## Notes on Young's modulus and elastic constant C12 in crystals of space group I4/mmm

Table of Young's modulus and elastic constant C12, calculated with CHGNet 0.3.0 in the chgnet package, covering 13 crystals of space group I4/mmm.

```
crystal        Young's modulus (GPa)  C12 (GPa)
MnIn2F4                           25       0.90
Ba2PbO4                           85      43.79
Ba2SnO4                          104      46.14
Ba2Fe2Se2OF2                      46      50.71
Si                                57      51.03
Ba2ZrO4                          116      52.09
Ba2HfO4                          119      55.47
Ba2TiO4                          112      55.88
Ba2Fe2H2Se2O                      48      57.72
Ba2Fe2Se2Cl2O                     44      66.76
Bi2TeO2                           23      71.04
ZrAu2                             28     101.20
La2CoO4                           95     112.07
```

La2CoO4 has the highest elastic constant C12, at 112.07 GPa. MnIn2F4 has the lowest, at 0.90 GPa. The Young's modulus does not follow the elastic constant C12 in any obvious way across these crystals. The elastic constant C12 shows no steady trend as one element is swapped for the next down its group (Ba2TiO4 55.88 GPa, Ba2ZrO4 52.09 GPa, Ba2HfO4 55.47 GPa).